# Data: mean nearest-neighbour distance, minimum direct gap, maximum zone-centre phonon frequency without LO shift and minimum optical phonon frequency of crystals of two elements

The following 6 crystals of two elements are listed with their mean nearest-neighbour distance, minimum direct gap, maximum zone-centre phonon frequency without LO shift and minimum optical phonon frequency, as calculated in GPAW 26.7.0 with SCAN.

| crystal | mean nearest-neighbour distance (Å) | minimum direct gap (eV) | max. phonon at Γ, no LO shift (cm⁻¹) | min. optical phonon at Γ (cm⁻¹) |
|---|---|---|---|---|
| SiGe (Pmma) | 2.3834 | 0.79 | 493 | 116.14 |
| Si3Ge (R3m) | 2.3629 | 1.47 | 504 | 87.58 |
| Li2Se (antifluorite) | 2.5957 | 4.06 | 346 | 282.63 |
| Li2S (antifluorite) | 2.4680 | 4.93 | 394 | 320.32 |
| HfO2 (fluorite) | 2.1828 | 4.25 | 587 | 232.28 |
| CeO2 (fluorite) | 2.3529 | 2.31 | 427 | 261.23 |

Crystals with a larger mean nearest-neighbour distance mostly have a lower maximum zone-centre phonon frequency without LO shift. Against the tendency: mean nearest-neighbour distance 2.3834 Å for SiGe and 2.3529 Å for CeO2, maximum zone-centre phonon frequency without LO shift 493 cm⁻¹ and 427 cm⁻¹. The maximum zone-centre phonon frequency without LO shift of SiGe is thus higher despite its larger mean nearest-neighbour distance.